## Calculated volume per atom and band gap of crystals of space group R3m that contain phosphorus

For 16 crystals of space group R3m that contain phosphorus we tabulate the volume per atom and band gap. These are computed results, obtained with PBE using the unnamed plane-wave code. The mean atomic mass in the table is not a calculated result. It follows directly from the chemical formula. Band gaps from PBE should be read as usually somewhat smaller than measured values. PBE usually gives volumes slightly larger than measured ones, and so densities that are slightly too low.

| crystal | mean atomic mass (u) | volume per atom (Å³) | band gap (eV) |
|---|---|---|---|
| B4P3N | 18.77 | 10.379 | 0.92 |
| Al4GaP5 | 33.25 | 20.884 | 1.57 |
| AlGaPN | 35.42 | 15.681 | 0.00 |
| Al2Ga2AsP3 | 45.16 | 21.529 | 1.25 |
| Al2Ga3AsP4 | 46.20 | 21.401 | 1.33 |
| Al5Sb2P3 | 47.14 | 24.308 | 0.28 |
| Al7As6P | 47.81 | 23.104 | 1.45 |
| AlGaAsP | 50.65 | 22.214 | 1.07 |
| Al2Ga2As3P | 56.14 | 22.882 | 0.98 |
| InB3Sb2P2 | 56.59 | 18.476 | 0.00 |
| CaZnPI | 65.83 | 29.110 | 1.60 |
| Ga7Sb6P | 89.26 | 28.649 | 0.00 |
| MgRuBiP | 91.33 | 22.092 | 0.00 |
| In7As6P | 91.73 | 29.133 | 0.00 |
| AlInBiP | 95.44 | 29.636 | 0.00 |
| Ga2In2Sb3P | 95.67 | 30.778 | 0.00 |

The mean atomic mass and the volume per atom tend to rise together: a higher mean atomic mass mostly goes with a larger volume per atom. Compare InB3Sb2P2 with Al5Sb2P3. The mean atomic mass is 56.59 u for InB3Sb2P2 and 47.14 u for Al5Sb2P3, so InB3Sb2P2 has the higher mean atomic mass, but its volume per atom is smaller: 18.476 Å³ against 24.308 Å³. Of the crystals listed, Ga2In2Sb3P has the largest volume per atom (30.778 Å³) and B4P3N the smallest (10.379 Å³). The 4 crystals that contain indium have a mean volume per atom of 27.006 Å³, the others a mean of 21.853 Å³.